**Results for crystals of space group I4/mcm: volume per atom and density**

For 7 crystals of space group I4/mcm, we calculated the volume per atom and density with PBEsol, using GPAW. The results are collected in the table. The mean atomic mass follows from the formula of each crystal, so it is not a calculated result.

| crystal | volume per atom (Å³) | density (g/cm³) | mean atomic mass (u) |
|---|---|---|---|
| PtPb2 | 23.08 | 14.6 | 203 |
| PbS2 | 22.85 | 6.6 | 90 |
| BaPbO3 | 15.62 | 8.3 | 79 |
| SnS2 | 21.62 | 4.7 | 61 |
| TaV4Si3 | 13.53 | 7.2 | 59 |
| GeS2 | 18.49 | 4.1 | 46 |
| SiS2 | 16.98 | 3.0 | 31 |

The highest density in the table belongs to PtPb2 and the lowest density to SiS2. If you compare the density and the mean atomic mass column, you will see that a higher density mostly goes with a higher mean atomic mass. BaPbO3 and PbS2 go against this tendency. The density is 8.3 g/cm³ for BaPbO3 and 6.6 g/cm³ for PbS2, so it is higher for BaPbO3, but the mean atomic mass of BaPbO3 is lower: 79 u compared with 90 u. Because density equals the mean atomic mass divided by the volume per atom, PbS2 can be less dense than BaPbO3 despite its heavier atoms. Its volume per atom is 22.85 Å³, against 15.62 Å³ for BaPbO3. Look at the series SiS2 3.0 g/cm³, GeS2 4.1 g/cm³, SnS2 4.7 g/cm³, PbS2 6.6 g/cm³. One element goes down its group from left to right, and the density increases every time. The 4 crystals that contain sulfur have a mean density of 4.6 g/cm³, the others one of 10.0 g/cm³.